rev-vdW-DF2 calculations in Quantum ESPRESSO give the formation energy, mean nearest-neighbour distance and density of the 17 crystals that contain phosphorus listed here.

| crystal | formation energy (eV/atom) | mean nearest-neighbour distance (Å) | density (g/cm³) |
|---|---|---|---|
| Al2PN (Amm2) | -0.5229 | 1.95 | 2.69 |
| CdSnP2S6 (R-3) | -0.4532 | 2.20 | 3.48 |
| NbAg3P2Cl2 (Fmm2) | -0.1863 | 2.43 | 5.50 |
| P4IN (P3m1) | 0.2757 | 2.31 | 3.63 |
| In2PN (P-3m1) | 0.3643 | 2.51 | 6.72 |
| PBr3 (P6_3) | -0.5881 | 2.27 | 3.42 |
| SnPbAsP (R3m) | 0.1092 | 2.64 | 5.56 |
| AlSb2PTe5 (P-3m1) | -0.0401 | 2.95 | 6.03 |
| Al2PN (P-3m1) | -0.3668 | 2.22 | 3.45 |
| B4P3N (Imm2) | -0.1727 | 1.64 | 2.16 |
| NbTl3P2Cl2 (Fmm2) | -0.4447 | 2.61 | 5.86 |
| PBr5 (P4/nmm) | -0.4091 | 2.30 | 3.79 |
| PI5 (P4/nmm) | -0.2636 | 2.63 | 4.77 |
| SiP (R3m) | -0.1422 | 2.28 | 2.40 |
| SbP5 (Cm) | 0.0734 | 2.31 | 3.62 |
| ReMoP2I2 (Pmc2_1) | -0.0344 | 2.50 | 7.50 |
| Pb3As4P2Cl4 (P3m1) | -0.1678 | 2.41 | 5.34 |

As a rule, where the density is higher, the mean nearest-neighbour distance is larger too. Exceptions exist. For ReMoP2I2, the density is 7.50 g/cm³ and the mean nearest-neighbour distance 2.50 Å, for SnPbAsP they are 5.56 g/cm³ and 2.64 Å, so the density of ReMoP2I2 is higher while its mean nearest-neighbour distance is smaller. The mean nearest-neighbour distance is largest for AlSb2PTe5 and smallest for B4P3N, at 2.95 Å and 1.64 Å.

Such calculations leave open whether all of these crystals can be made. Several exist only on paper.